# Density, mean nearest-neighbour distance and density of states near the Fermi level for a set of crystals that contain gallium

This table summarises the density, mean nearest-neighbour distance and density of states near the Fermi level of 16 crystals that contain gallium. The values are not measured but were calculated with PBEsol in VASP. Unlike the other quantities, the mean atomic mass is not calculated but derived from the chemical formula.

| crystal | structure | density (g/cm³) | mean nearest-neighbour distance (Å) | mean atomic mass (u) | DOS within 0.2 eV of the Fermi level (states/eV per atom) |
|---|---|---|---|---|---|
| GaC2N | Pmm2 | 5.4 | 1.67 | 27 | 0.1 |
| Al3GaP4 | Pmm2 | 2.9 | 2.34 | 34 | 0.2 |
| Cr4AlGaC2 | P-6m2 | 6.3 | 2.11 | 41 | 0.8 |
| AlGaCu | Pmmm | 5.6 | 2.49 | 53 | 0.3 |
| Ga4AsP2N | R3m | 4.8 | 2.22 | 54 | 0.1 |
| ScCrGa2 | P4/mmm | 6.3 | 2.68 | 59 | 0.7 |
| Ga2AsP | R-3m | 5.8 | 2.57 | 61 | 0.5 |
| GaNi2Cu | Heusler | 9.2 | 2.45 | 63 | 0.6 |
| Zn2GaInNi4 | Pmmm | 9.1 | 2.49 | 69 | 0.5 |
| GaInAs2 | Pmmn | 5.7 | 2.54 | 84 | 0.6 |
| LaGa2Ni | Cmmm | 7.3 | 2.61 | 84 | 0.7 |
| Al2GaPt2 | P3m1 | 10.7 | 2.52 | 103 | 0.2 |
| Ga2Ir | P4/mmm | 10.7 | 2.56 | 111 | 0.4 |
| Ga4FeIr3 | Im-3m | 14.2 | 2.59 | 114 | 0.2 |
| ScHfGaAu | F-43m | 10.9 | 2.89 | 123 | 1.3 |
| GaPt2Sb | Pmn2_1 | 13.7 | 2.58 | 145 | 0.3 |

At the extremes of the table are Ga4FeIr3, whose density of 14.2 g/cm³ is the highest density listed, and Al3GaP4, whose density of 2.9 g/cm³ is the lowest density. Crystals with a higher mean atomic mass tend, on the whole, to have a higher density as well. GaInAs2 departs from this tendency. Its mean atomic mass is higher than that of Cr4AlGaC2 (84 u against 41 u), yet its density is lower (5.7 g/cm³ against 6.3 g/cm³). Although the atoms of GaInAs2 are heavier, it is the less dense of the two, because they occupy more room: 24.47 Å³ per atom against 10.76 Å³ for Cr4AlGaC2. Since density is the mean atomic mass divided by the volume per atom, this accounts for the difference entirely. The 3 crystals that contain phosphorus have a mean density of 4.5 g/cm³, compared with 8.9 g/cm³ for the remainder.

Calculations of this kind do not establish whether all of these crystals can be made, and some of them exist only on paper.